# Results for films that contain silicon: density of states near the Fermi level, mean nearest-neighbour distance, surface energy and work function

Calculated density of states near the Fermi level, mean nearest-neighbour distance, surface energy and work function (method LDA, code VASP) are tabulated for 13 films that contain silicon.

| crystal | crystal structure | film | DOS within 0.2 eV of the Fermi level (states/eV per atom) | mean nearest-neighbour distance (Å) | surface energy (J/m²) | work function (eV) |
|---|---|---|---|---|---|---|
| Co3NiSi2(010) | P2_1/m | 7.3 Å | 1.261 | 2.2563 | 2.85 | 5.2 |
| ZrVSi2(100) | Pmn2_1 | 3.7 Å | 0.876 | 2.4618 | 2.21 | 4.3 |
| Hf2Si(101) | I4/mcm | 8.0 Å | 0.726 | 2.6713 | 2.49 | 3.7 |
| NiSi(100) | Pnma | 5.0 Å | 0.704 | 2.2430 | 2.52 | 5.1 |
| TiSiGe(010) | C2/c | 8.3 Å | 0.550 | 2.5200 | 1.77 | 4.7 |
| MgAl2InSi2(100) | Pmn2_1 | 4.0 Å | 0.502 | 2.5239 | 0.85 | 4.6 |
| WSi2(001) | I4/mmm | 11.7 Å | 0.494 | 2.5469 | 2.85 | 4.6 |
| NiPtSi2(100) | Pmn2_1 | 5.2 Å | 0.428 | 2.2755 | 1.94 | 4.9 |
| ZrPtSi2(100) | Pmn2_1 | 8.1 Å | 0.364 | 2.5176 | 1.46 | 4.4 |
| CoNiSiGe(010) | Pmc2_1 | 11.5 Å | 0.354 | 2.2401 | 2.55 | 4.7 |
| W2MoSi5Ge(010) | Fmm2 | 20.4 Å | 0.348 | 2.5498 | 2.67 | 4.6 |
| Co2PdSi6(10-11) | P-3m1 | 6.2 Å | 0.329 | 2.2748 | 1.37 | 5.2 |
| NaAlSi(100) | P4/nmm | 10.2 Å | 0.169 | 2.6741 | 0.76 | 3.8 |

In the table, CoNiSiGe(010) has the smallest mean nearest-neighbour distance, 2.2401 Å, and NaAlSi(100) the largest, 2.6741 Å. Work function and mean nearest-neighbour distance mostly move in opposite directions in this set. The trend does not hold for MgAl2InSi2(100) compared with ZrVSi2(100). With a work function of 4.6 eV against 4.3 eV, MgAl2InSi2(100) still has the larger mean nearest-neighbour distance, 2.5239 Å against 2.4618 Å.